# Crystals of space group Pnnm: shear modulus and lattice parameter c from calculation

For each of 6 crystals of space group Pnnm, the following table gives the shear modulus and lattice parameter c as calculated with PET-MAD-S 1.6+D3(BJ) in UPET 0.3.1.

| crystal | shear modulus (GPa) | c (Å) |
|---|---|---|
| RuSb2 | 85.2 | 3.18 |
| OsP2 | 176.5 | 2.90 |
| RuAs2 | 118.3 | 2.98 |
| RuP2 | 129.3 | 2.87 |
| FeP2 | 140.9 | 2.68 |
| InS | 21.6 | 3.96 |

With 176.5 GPa, OsP2 shows the highest shear modulus in the table, while the lowest shear modulus, 21.6 GPa, belongs to InS. In most cases, a larger lattice parameter c goes together with a lower shear modulus. One deviation concerns OsP2 and RuP2, where the lattice parameter c is larger for OsP2 (2.90 Å, compared with 2.87 Å for RuP2) but the shear modulus of OsP2 (176.5 GPa) is higher than that of RuP2 (129.3 GPa). The 3 crystals that contain phosphorus have a mean shear modulus of 148.9 GPa, compared with 75.0 GPa for the rest.